**Computed net spin moment per atom and surface energy for films that contain iron**

The net spin moment per atom and surface energy of 10 films that contain iron fill the table below. None of these numbers is measured. Quantum ESPRESSO computes them all with PBEsol.

| crystal | crystal structure | film | net moment per atom (μB) | surface energy (J/m²) |
|---|---|---|---|---|
| FeNiB2(010) | Amm2 | 5.7 Å | 0.2 | 3.3 |
| Fe2O3(0001) | R-3c | 8.8 Å | 0.8 | 1.5 |
| MnFe2Ni9(0001) | P-3m1 | 6.1 Å | 1.2 | 2.5 |
| FeTe(11-20) | NiAs type | 4.0 Å | 1.6 | 0.7 |
| FeCoNi(100) | C2/m | 18.1 Å | 1.7 | 2.3 |
| FeCoO2(110) | P4/mmm | 8.5 Å | 1.7 | 0.6 |
| Fe2CoAu(110) | Pmmm | 4.3 Å | 1.9 | 1.8 |
| Fe3Ni2(010) | Fmmm | 3.8 Å | 2.0 | 2.6 |
| FeCo(010) | Cmmm | 8.0 Å | 2.3 | 2.6 |
| Fe5Co2(110) | C2/m | 7.7 Å | 2.4 | 3.0 |

The largest net spin moment per atom belongs to Fe5Co2(110) (2.4 μB) and the smallest to FeNiB2(010) (0.2 μB). We find no obvious pattern linking the surface energy to the net spin moment per atom across the table. Among the crystals, 5 contain cobalt. Their mean net spin moment per atom is 2.0 μB, against 1.2 μB for all the others.